# Crystals that contain tantalum: bulk modulus, longitudinal speed of sound, Poisson's ratio and minimum optical phonon frequency

This table contains calculated bulk modulus, longitudinal speed of sound, Poisson's ratio and minimum optical phonon frequency for 9 crystals that contain tantalum. Method: PBE. Program: VASP 6.6.1.

```
crystal	structure	bulk modulus (GPa)	longitudinal speed of sound (km/s)	Poisson's ratio	min. optical phonon at Γ (cm⁻¹)
TiTaCN	P4/mmm	299.5	7.4	0.2338	209.16
TaB2	P6/mmm	304.7	6.9	0.2306	397.42
TaNbN2	Amm2	330.7	7.5	0.2172	167.26
TaAs	I4_1md	176.2	5.0	0.2730	120.16
Ba2TaBiO6	Fm-3m	126.9	5.0	0.3212	-135.56
ZrTaSi2	R-3m	135.1	5.3	0.3156	136.47
TaAg2SbO6	R-3	173.5	5.8	0.2989	71.41
TaMoN2	Pmm2	337.7	7.0	0.2716	165.72
TaMoN2	P6_3/mmc	338.7	7.4	0.2138	108.13
```

Across the table, the bulk modulus ranges from 126.9 GPa for Ba2TaBiO6 to 338.7 GPa for TaMoN2 (P6_3/mmc). Crystals with a higher bulk modulus tend to have a lower Poisson's ratio. The tendency does not hold in every case. Compare TaMoN2 (Pmm2) and TaB2: the former has the higher bulk modulus (337.7 GPa against 304.7 GPa), but its Poisson's ratio is higher (0.2716 against 0.2306).

In the phonon frequencies listed here, a negative value represents an imaginary frequency, and an imaginary frequency means the structure is unstable in the given form.